Crystals that contain copper: calculated volume per atom and c-axis product of resistivity and mean free path

For 7 crystals that contain copper, the volume per atom and c-axis product of resistivity and mean free path were calculated in VASP at the PBEsol level and are listed below.

```
crystal	structure	volume per atom (Å³)	c-axis product of resistivity and mean free path (×10⁻¹⁶ Ω m²)
Cu2AuPdSn2	I4mm	17.0	18.7
InCuAg2	I-4m2	16.4	8.5
Cu3AgPt2	P3m1	13.6	13.6
TiAlNiCu	P4mm	12.9	16.2
Co2CuAg	P-6m2	12.4	11.7
NiCu2	I4/mmm	11.0	8.4
CoCu	P4/mmm	10.9	7.4
```

Of all entries, Cu2AuPdSn2 has the largest volume per atom at 17.0 Å³, while CoCu has the smallest at 10.9 Å³. By and large, volume per atom increases along with c-axis product of resistivity and mean free path across these crystals. One exception: TiAlNiCu has the larger c-axis product of resistivity and mean free path (16.2 ×10⁻¹⁶ Ω m² against 8.5 ×10⁻¹⁶ Ω m² for InCuAg2), yet its volume per atom (12.9 Å³) is smaller than that of InCuAg2 (16.4 Å³). Close in c-axis product of resistivity and mean free path (8.5 ×10⁻¹⁶ Ω m² vs. 8.4 ×10⁻¹⁶ Ω m²), InCuAg2 and NiCu2 still differ clearly in volume per atom: 16.4 Å³ against 11.0 Å³.